For 12 crystals of space group Pm-3m, the volume per atom and density were computed at the r2SCAN level with the unnamed plane-wave code. The values are given in the table. The mean atomic mass in the table was obtained directly from the formula and not from the calculations.

```
crystal,volume per atom (Å³),density (g/cm³),mean atomic mass (u)
Sn,28.569,6.90,118.71
BaB6,11.102,4.32,28.88
Cd8Cu3Pt,20.443,8.70,107.08
CdHg3O4,14.021,11.52,97.27
CdPb3Te4,33.167,7.79,155.55
SiB6,10.061,2.19,13.28
Sc3AlC,18.254,3.16,34.77
ScIn3N4,12.345,7.49,55.68
Cd3PbSe4,24.603,7.26,107.54
Sc3PbB,20.383,5.75,70.58
Y4Bi3Sb,31.143,7.36,138.04
Cd4S3O,18.586,6.27,70.23
```

- Crystals with a higher mean atomic mass mostly showed a larger volume per atom as well.
- The comparison of CdHg3O4 with Cd4S3O ran counter to this: a mean atomic mass of 97.27 u against 70.23 u came with a volume per atom of 14.021 Å³ against 18.586 Å³, so the volume per atom of CdHg3O4 was smaller.
- The volume per atom ranged from 10.061 Å³ for SiB6 to 33.167 Å³ for CdPb3Te4.